## Films that contain oxygen: calculated mean nearest-neighbour distance, maximum atomic spin moment and ionisation energy

For 12 films that contain oxygen we calculated the mean nearest-neighbour distance, maximum atomic spin moment and ionisation energy with PBEsol, using VASP. The results are collected in the table below.

```json
[
  {"crystal": "VSnO4(100)", "crystal structure": "Cmmm", "film": "6.5 Å", "mean nearest-neighbour distance (Å)": 1.88, "max. spin moment of an atom (μB)": 1.01, "ionisation energy (eV)": 6.6},
  {"crystal": "NiWO4(001)", "crystal structure": "P2/c", "film": "4.9 Å", "mean nearest-neighbour distance (Å)": 1.82, "max. spin moment of an atom (μB)": 1.52, "ionisation energy (eV)": 6.5},
  {"crystal": "MnO2(001)", "crystal structure": "Pnma", "film": "4.6 Å", "mean nearest-neighbour distance (Å)": 1.81, "max. spin moment of an atom (μB)": 2.81, "ionisation energy (eV)": 6.4},
  {"crystal": "Gd2SeO2(0001)", "crystal structure": "–", "film": "12 Å, Se at the surface", "mean nearest-neighbour distance (Å)": 2.46, "max. spin moment of an atom (μB)": 6.78, "ionisation energy (eV)": 6.3},
  {"crystal": "ErTaO4(100)", "crystal structure": "I-4m2", "film": "4.0 Å", "mean nearest-neighbour distance (Å)": 1.95, "max. spin moment of an atom (μB)": 2.85, "ionisation energy (eV)": 6.2},
  {"crystal": "HfVO4(100)", "crystal structure": "Cmmm", "film": "6.5 Å", "mean nearest-neighbour distance (Å)": 1.87, "max. spin moment of an atom (μB)": 1.02, "ionisation energy (eV)": 6.1},
  {"crystal": "Gd2O3(0001)", "crystal structure": "P-3m1", "film": "11.7 Å", "mean nearest-neighbour distance (Å)": 2.30, "max. spin moment of an atom (μB)": 6.78, "ionisation energy (eV)": 5.9},
  {"crystal": "LiCoPO4(100)", "crystal structure": "I-4", "film": "4.8 Å", "mean nearest-neighbour distance (Å)": 1.64, "max. spin moment of an atom (μB)": 2.53, "ionisation energy (eV)": 5.4},
  {"crystal": "Sr3Mn2O5(001)", "crystal structure": "–", "film": "13 Å, Mn at the surface", "mean nearest-neighbour distance (Å)": 2.27, "max. spin moment of an atom (μB)": 4.46, "ionisation energy (eV)": 5.0},
  {"crystal": "Li2FeCoO4(010)", "crystal structure": "C2/m", "film": "5.6 Å", "mean nearest-neighbour distance (Å)": 1.90, "max. spin moment of an atom (μB)": 3.64, "ionisation energy (eV)": 4.7},
  {"crystal": "LaGdO3(11-20)", "crystal structure": "P3m1", "film": "3.8 Å", "mean nearest-neighbour distance (Å)": 2.17, "max. spin moment of an atom (μB)": 6.77, "ionisation energy (eV)": 4.2},
  {"crystal": "Cs2NiO2(110)", "crystal structure": "I4/mmm", "film": "9.2 Å", "mean nearest-neighbour distance (Å)": 2.20, "max. spin moment of an atom (μB)": 1.19, "ionisation energy (eV)": 3.7}
]
```

Sorting by maximum atomic spin moment and by mean nearest-neighbour distance gives broadly similar orders, since crystals with a larger maximum atomic spin moment tend to have a larger mean nearest-neighbour distance. When LiCoPO4(100) and VSnO4(100) are compared, the tendency is reversed: LiCoPO4(100) has the larger maximum atomic spin moment, 2.53 μB against 1.01 μB, yet its mean nearest-neighbour distance is smaller, 1.64 Å against 1.88 Å. Group the rows into the 3 crystals that contain gadolinium and the rest. The first group has a mean maximum atomic spin moment of 6.78 μB, the second a mean of 2.34 μB.